# Crystals of space group P4/mmm, with computed density and volume per atom

For 7 crystals of space group P4/mmm, the density and volume per atom were calculated with PBE, using VASP 6.6.1, and the results are collected in the following table.

```
crystal  density (g/cm³)  volume per atom (Å³)
Cd6Te               7.27                 26.18
Y2PbF2              6.94                 20.24
KTaH6               2.66                 17.65
PdIrSi4             7.24                 15.72
Ta2GeO             12.20                 15.33
PtReB              16.55                 13.11
CaAlO4              3.24                 11.18
```

The density and the volume per atom appear to vary independently of each other in this set. The density follows from two quantities: the mean atomic mass, in u, and the volume per atom, in Å³. Their quotient, multiplied by 1.6605, gives the density in g/cm³. Of the crystals listed, Cd6Te has the largest volume per atom (26.18 Å³), while CaAlO4 has the smallest volume per atom (11.18 Å³). If Cd6Te is compared with PdIrSi4, the values of density, 7.27 g/cm³ and 7.24 g/cm³, are seen to be close, while those of volume per atom, 26.18 Å³ and 15.72 Å³, are not.